Films that contain tin: ionisation energy, electron affinity and minimum direct gap

For 9 films that contain tin, the table gives the ionisation energy, electron affinity and minimum direct gap as calculated with PW91 in GPAW. A relaxation with PBE provides the crystal structures for these calculations.

| crystal | crystal structure | film | ionisation energy (eV) | electron affinity (eV) | minimum direct gap (eV) |
|---|---|---|---|---|---|
| SnO2(100) | Pbcn | 7.2 Å | 7.817 | 6.703 | 1.20 |
| SnSiO4(100) | P-42_1m | 9.1 Å | 7.463 | 5.601 | 1.86 |
| Ge2SnTe2Se(11-20) | P3m1 | 6.3 Å | 4.923 | 4.292 | 0.83 |
| Si3Ge4SnPbC(010) | Cm | 3.9 Å | 4.821 | 4.226 | 0.69 |
| SnPbTeS(11-20) | R3m | 6.6 Å | 4.510 | 4.052 | 0.71 |
| Ge2SnTe2S(010) | Cm | 8.4 Å | 4.803 | 4.001 | 1.00 |
| GeSn2Te2Se(010) | P2_1/m | 4.3 Å | 4.604 | 3.688 | 1.01 |
| SiSn(11-20) | R-3m | 4.2 Å, H-capped | 5.008 | 3.193 | 1.87 |
| Si5Sn(11-20) | P3m1 | 4.0 Å, H-capped | 5.164 | 3.095 | 2.07 |

Most crystals that have a higher ionisation energy also show a larger minimum direct gap. One departure is seen for SnO2(100), whose ionisation energy of 7.817 eV is higher than the 5.008 eV of SiSn(11-20), while its minimum direct gap of 1.20 eV is smaller than the 1.87 eV of SiSn(11-20). The ionisation energy of Ge2SnTe2Se(11-20) (4.923 eV) is close to that of SiSn(11-20) (5.008 eV), while their minimum direct gaps differ clearly: 0.83 eV against 1.87 eV. The 4 crystals that contain silicon have a mean minimum direct gap of 1.62 eV, the others one of 0.95 eV.